We ran PBEsol calculations in Quantum ESPRESSO for 13 crystals that contain chlorine. The table gives the resulting minimum direct gap and maximum zone-centre phonon frequency without LO shift for each of them.

\begin{tabular}{lrrr}
\hline
crystal & structure & minimum direct gap (eV) & max. phonon at Γ, no LO shift (cm⁻¹) \\
\hline
Rb3Sb2Cl9 & P321 & 2.4 & 295.9 \\
CsCaCl3 & cubic perovskite & 5.6 & 266.8 \\
K2PdCl4 & P4/mmm & 1.5 & 335.9 \\
CaClF & P4/nmm & 5.5 & 339.4 \\
Cs2ClF & P4/mbm & 4.8 & 214.3 \\
Ba2IClF2 & P4mm & 4.3 & 275.3 \\
Cs2YAgCl6 & Fm-3m & 4.0 & 295.6 \\
Rb4HCl3 & P4/mmm & 3.4 & 533.5 \\
CsHClF & Ima2 & 5.2 & 2446.6 \\
Mg2BrCl3 & P-6m2 & 2.8 & 344.1 \\
LaTeCl & P4/nmm & 0.4 & 236.1 \\
Sr2H2BrCl & P4mm & 3.7 & 935.0 \\
Zn2BrCl3 & P-6m2 & 0.8 & 299.2 \\
\hline
\end{tabular}

Among these crystals, CsCaCl3 has the largest minimum direct gap, at 5.6 eV, while LaTeCl has the smallest minimum direct gap, at 0.4 eV. In this table, the minimum direct gap and the maximum zone-centre phonon frequency without LO shift show no clear relation to each other. For the 4 entries that contain fluorine, the mean minimum direct gap comes to 5.0 eV, while the remaining crystals average 2.7 eV.